The formation energy, density of states near the Fermi level and density of 9 crystals of two elements were calculated with PBEsol+D3(BJ) by means of GPAW. The values are reported in the table below. The mean atomic mass given in the table is not a result of the calculations but follows directly from the formula.

| crystal | formation energy (eV/atom) | mean atomic mass (u) | DOS within 0.2 eV of the Fermi level (states/eV per atom) | density (g/cm³) |
|---|---|---|---|---|
| SiC (NiAs type) | 0.3637 | 20.05 | 0.1 | 4.05 |
| AlAu2 (I4/mmm) | -0.3681 | 140.31 | 0.2 | 14.78 |
| Al3Cu2 (P-3m1) | -0.1413 | 41.61 | 0.2 | 4.92 |
| Li2Ga (Cmcm) | -0.3457 | 27.87 | 0.2 | 3.25 |
| BP (NiAs type) | 0.6266 | 20.89 | 0.3 | 3.52 |
| Ga4C (P-43m) | 0.5004 | 58.18 | 0.3 | 6.25 |
| Ga3Cu2 (P-3m1) | -0.0754 | 67.25 | 0.4 | 7.76 |
| GeC (rock salt) | 1.0560 | 42.32 | 0.4 | 7.04 |
| SrN2 (I4/mmm) | -0.7294 | 38.54 | 0.5 | 4.45 |

The formation energy ranges from -0.7294 eV/atom for SrN2 to 1.0560 eV/atom for GeC. The values of the mean atomic mass are scattered without apparent order when they are set against the formation energy.